The distance to the site's neighbours, change in volume per atom, maximum gap near the Fermi level and substitution energy of 7 point defects in crystals that contain arsenic in this table come from r2SCAN calculations in VASP.

```
crystal	crystal structure	defect	mean distance to neighbours (Å)	change in volume (%)	max. gap near the Fermi level (eV)	substitution energy (eV)
Ga3AlAs4	P3m1	Si-doped, cell of 32 atoms	2.3957	-0.266	1.021	1.6
Al6As5P	Pm	Zn-doped, cell of 24 atoms	2.4312	-0.130	1.610	1.5
B3AsP2	Pmm2	Be-doped, cell of 24 atoms	2.0827	1.988	1.132	1.1
CdSiAs2	I-42d	In-doped, cell of 32 atoms	2.6719	0.772	0.839	0.8
Al3In2AsP4	R3m	Mg-doped, cell of 40 atoms	2.4910	-0.416	1.632	0.3
AlInAsP	Pm	Mg-doped, cell of 24 atoms	2.5208	-0.786	1.470	0.2
AlGaSbAs	R3m	Se-doped, cell of 28 atoms	2.5640	-0.809	0.932	0.0
```

Where the distance to the site's neighbours is larger, the substitution energy is usually lower. In-doped CdSiAs2 does not fit this trend. Its distance to the site's neighbours is larger than that of Mg-doped AlInAsP (2.6719 Å against 2.5208 Å), yet its substitution energy is higher (0.8 eV against 0.2 eV). 4 crystals here contain phosphorus. Their distance to the site's neighbours averages 2.3814 Å, against 2.5439 Å for the others. The largest distance to the site's neighbours belongs to In-doped CdSiAs2 (2.6719 Å), the smallest to Be-doped B3AsP2 (2.0827 Å). The defects are neutral. Their energies refer to atoms exchanged with the pure elements.